**Lattice parameter a, density and density of states near the Fermi level in a set of crystals of space group P-4m2 that contain oxygen**

Listed here are 6 crystals of space group P-4m2 that contain oxygen with their lattice parameter a, density and density of states near the Fermi level, calculated at the PBEsol level using GPAW.

| crystal | a (Å) | density (g/cm³) | DOS within 0.2 eV of the Fermi level (states/eV per atom) |
|---|---|---|---|
| CdCuO2 | 3.8033 | 7.382 | 0.255 |
| NbSbO4 | 3.5579 | 6.786 | 0.209 |
| ZrNbO4 | 3.5497 | 6.473 | 0.626 |
| HfNbO4 | 3.5483 | 8.778 | 0.646 |
| CdCoO2 | 3.4146 | 6.304 | 0.496 |
| ZnCuO2 | 3.1416 | 5.788 | 0.643 |

The density of states near the Fermi level ranges from 0.209 states/eV per atom for NbSbO4 to 0.646 states/eV per atom for HfNbO4. A higher density of states near the Fermi level usually goes with a smaller lattice parameter a in this table. The tendency does not hold for CdCuO2 and NbSbO4. The density of states near the Fermi level is 0.255 states/eV per atom for CdCuO2 and 0.209 states/eV per atom for NbSbO4, so it is higher for CdCuO2, whereas the lattice parameter a of CdCuO2 (3.8033 Å) is larger than that of NbSbO4 (3.5579 Å).